## Volume per atom and lattice parameter b, computed for crystals of space group Immm that contain nitrogen

Below you'll find the volume per atom and lattice parameter b of 9 crystals of space group Immm that contain nitrogen. Everything was calculated in UPET at the PET-MAD-S 1.6 level.

\begin{tabular}{lrr}
\hline
crystal & volume per atom (Å³) & b (Å) \\
\hline
Ti3CN2 & 9.8 & 4.274 \\
ZrTi4N5 & 10.1 & 4.336 \\
Hf2VCN2 & 11.0 & 4.396 \\
Nb3CN2 & 11.1 & 4.418 \\
Sc4AlN5 & 10.7 & 4.449 \\
Zr2HfTi2N5 & 11.1 & 4.472 \\
Hf3CN2 & 11.9 & 4.564 \\
Zr4HfN5 & 12.1 & 4.584 \\
Zr3CN2 & 12.5 & 4.630 \\
\hline
\end{tabular}

The largest volume per atom in the table belongs to Zr3CN2, at 12.5 Å³, and the smallest to Ti3CN2, at 9.8 Å³. Roughly speaking, crystals with a larger lattice parameter b tend to have a larger volume per atom too. It doesn't hold for Sc4AlN5 compared with Hf2VCN2. Its lattice parameter b is larger (4.449 Å against 4.396 Å), yet its volume per atom, at 10.7 Å³, is smaller than that of Hf2VCN2, at 11.0 Å³. The series Ti3CN2 9.8 Å³, Zr3CN2 12.5 Å³, Hf3CN2 11.9 Å³ changes just one element down the group, yet volume per atom has no consistent direction.